Calculated outward shift of the neighbours and maximum shift of a host atom for point defects in crystals that contain tellurium

This entry gives outward shift of the neighbours and maximum shift of a host atom for 9 point defects in crystals that contain tellurium. The values come from PBE calculations in VASP 6.6.1.

| crystal | crystal structure | defect | mean outward shift of neighbours (Å) | max. shift of a host atom (Å) |
|---|---|---|---|---|
| HgZnTe2 | P3m1 | Te vacancy (site 3 of 6), cell of 35 atoms | -0.357 | 0.763 |
| Cd2TeSe | P3m1 | Cd vacancy (site 2 of 6), cell of 35 atoms | -0.300 | 0.305 |
| Cd2HgTe3 | I-4m2 | Hg vacancy, cell of 29 atoms | -0.243 | 0.244 |
| WTeS | – | S-on-Te antisite, sheet, cell of 36 atoms | -0.021 | 0.118 |
| Sb6Te8Se | Cm | Sb vacancy (site 1 of 6), cell of 29 atoms | 0.002 | 0.210 |
| Pb2TeSe | Pm | Pb-on-Te antisite (site 3 of 3), cell of 24 atoms | 0.004 | 0.060 |
| CuTe2 | Pa-3 | Cu-on-Te antisite, cell of 24 atoms | 0.056 | 1.005 |
| BiSb3Te4Se2 | – | Sb vacancy (next to 3 Se and 3 Te), sheet, cell of 19 atoms | 0.097 | 0.304 |
| CsTeSeO6 | Imma | Te vacancy, cell of 35 atoms | 0.123 | 0.321 |

Outward shift of the neighbours ranges from -0.357 Å for the Te vacancy in HgZnTe2 to 0.123 Å for the Te vacancy in CsTeSeO6. Maximum shift of a host atom says little about outward shift of the neighbours in this set. No clear pattern shows. The Cd vacancy in Cd2TeSe and the Sb vacancy in BiSb3Te4Se2 have nearly the same maximum shift of a host atom, 0.305 Å and 0.304 Å. Their outward shift of the neighbours differs clearly: -0.300 Å for the Cd vacancy in Cd2TeSe, 0.097 Å for the Sb vacancy in BiSb3Te4Se2.